## Computed maximum shift of a host atom, outward shift of the neighbours and defect formation energy for point defects in crystals that contain tungsten

Calculations with LDA in Quantum ESPRESSO have now been completed for 6 point defects in crystals that contain tungsten, and the table presents the resulting maximum shift of a host atom, outward shift of the neighbours and defect formation energy.

```
crystal	crystal structure	defect	max. shift of a host atom (Å)	mean outward shift of neighbours (Å)	defect formation energy (eV)
NbWO4	Cmmm	Nb-on-W antisite, cell of 24 atoms	0.1	0.0	-2.0
WMoSi3Ge	P4mm	Si-on-Ge antisite, cell of 24 atoms	0.0	0.0	-0.6
Nb2W2Mo	I4/mmm	Mo-on-Nb antisite, cell of 25 atoms	0.0	0.0	0.1
WMo2Si6	C222	Mo vacancy, cell of 35 atoms	0.1	-0.1	3.1
Ti3WN4	P-3m1	Ti vacancy (site 2 of 2), cell of 31 atoms	0.2	0.1	3.9
TaWS4	–	W vacancy, sheet, cell of 35 atoms	0.2	0.0	6.2
```

At the upper end of the range, the W vacancy in TaWS4 reaches a defect formation energy of 6.2 eV. At the lower end stands the Nb-on-W antisite in NbWO4, with -2.0 eV. Crystals with a higher defect formation energy tend to have a larger maximum shift of a host atom as well, although the relation is not strict. The comparison of the Mo-on-Nb antisite in Nb2W2Mo with the Nb-on-W antisite in NbWO4 runs against this tendency. Although the defect formation energy of the Mo-on-Nb antisite in Nb2W2Mo is higher, at 0.1 eV compared with -2.0 eV, its maximum shift of a host atom of 0.0 Å is smaller than the 0.1 Å of the Nb-on-W antisite in NbWO4.

The energies listed are for neutral defects, the atoms being exchanged with the pure elements.